Here 6 crystals that contain cobalt are listed with maximum atomic spin moments. These values were calculated in Elk with PBEsol. These calculations start from structures relaxed with PBE. The mean atomic mass is taken from the formula, not from the calculations.

```
crystal      structure  mean atomic mass (u)  max. spin moment of an atom (μB)
Al2CoPt        Heusler                    77                             0.941
CoGe         CsCl type                    66                             0.788
FeCo2SnB        P4/mmm                    61                             0.778
FeCo2SnC        P4/mmm                    61                             0.546
CoSi         CsCl type                    44                             0.539
Co2Si     antifluorite                    49                             0.286
```

The maximum atomic spin moment is largest for Al2CoPt (0.941 μB). It is smallest for Co2Si (0.286 μB). Crystals with a higher mean atomic mass mostly have a larger maximum atomic spin moment as well. The rule has exceptions. The tendency fails for Co2Si and CoSi. The mean atomic mass is 49 u for Co2Si and 44 u for CoSi. The maximum atomic spin moment is 0.286 μB for Co2Si and 0.539 μB for CoSi, so that of Co2Si is smaller.